This table holds calculated formation energy, Young's modulus and Poisson's ratio for 14 crystals that contain scandium. The calculations used SevenNet-0 and were run in SevenNet.

```
crystal	structure	formation energy (eV/atom)	Young's modulus (GPa)	Poisson's ratio
ScZnGaC2	P-4m2	0.35	129	0.345
LaScAl4	Pmma	-0.49	66	0.356
LaScAl4	F-43m	-0.49	66	0.359
Sc9In2SnB3	P-3m1	-0.52	43	0.401
ScInN2	Pmmn	-0.84	208	0.291
Y3Sc2InN6	Cm	-1.45	213	0.280
LiScBi2O7	C2	-1.53	76	0.329
Sc8AlGaN10	P-1	-1.68	278	0.275
ScInCu2O4	P2/m	-1.79	89	0.386
YSc2N3	Immm	-1.85	268	0.276
ScGa2InO6	P3m1	-2.13	131	0.367
ScGaO3	R32	-2.68	202	0.323
Y2ScBiO6	R3	-2.96	128	0.342
Sr2ScTaO6	P4/mmm	-3.19	209	0.267
```

Crystals with a higher Young's modulus mostly have a lower Poisson's ratio. The tendency does not hold for ScGa2InO6 and LiScBi2O7. With 131 GPa against 76 GPa, ScGa2InO6 has the higher Young's modulus, but its Poisson's ratio, 0.367, is higher than that of LiScBi2O7, 0.329. For the crystals that contain nitrogen, 4 in all, the mean Poisson's ratio comes to 0.281, against 0.348 for the remaining ones. The Poisson's ratio is highest for Sc9In2SnB3 (0.401) and lowest for Sr2ScTaO6 (0.267).